Listed here are 8 point defects in crystals that contain selenium with their maximum atomic spin moment and density of states near the Fermi level. The values come from calculations with PBE+D3(BJ), run in VASP.

| crystal | crystal structure | defect | max. spin moment of an atom (μB) | DOS within 0.4 eV of the Fermi level (states/eV per atom) |
|---|---|---|---|---|
| VSnSe4 | P2/m | Sn-on-V antisite, cell of 24 atoms | 1.267 | 0.52 |
| V2Mo2Se3S5 | P3m1 | 16.7% As | 0.771 | 0.38 |
| ScVSe2S2 | P3m1 | S vacancy (next to 3 Sc), cell of 23 atoms | 0.859 | 0.44 |
| VPtTe2Se2 | Pm | P-doped, cell of 24 atoms | 1.145 | 0.48 |
| GeSeS | P3m1 | S vacancy (site 2 of 2), cell of 23 atoms | 0.012 | 0.22 |
| Ti2VSe2S4 | P3m1 | Cl-doped, cell of 36 atoms | 1.118 | 0.42 |
| VWMo2Se8 | P-6m2 | Se vacancy (site 2 of 4), cell of 35 atoms | 0.246 | 0.21 |
| VMoSeS3 | P3m1 | Sc-doped, cell of 24 atoms | 0.000 | 0.38 |

A higher density of states near the Fermi level goes, on the whole, with a larger maximum atomic spin moment. Sc-doped VMoSeS3 runs against this tendency: its density of states near the Fermi level of 0.38 states/eV per atom is higher than that of the Se vacancy in VWMo2Se8 (0.21 states/eV per atom), yet its maximum atomic spin moment, 0.000 μB, is smaller than the 0.246 μB of the Se vacancy in VWMo2Se8. A mean maximum atomic spin moment of 0.339 μB holds for the 3 crystals that contain molybdenum. For the remaining crystals it is 0.880 μB.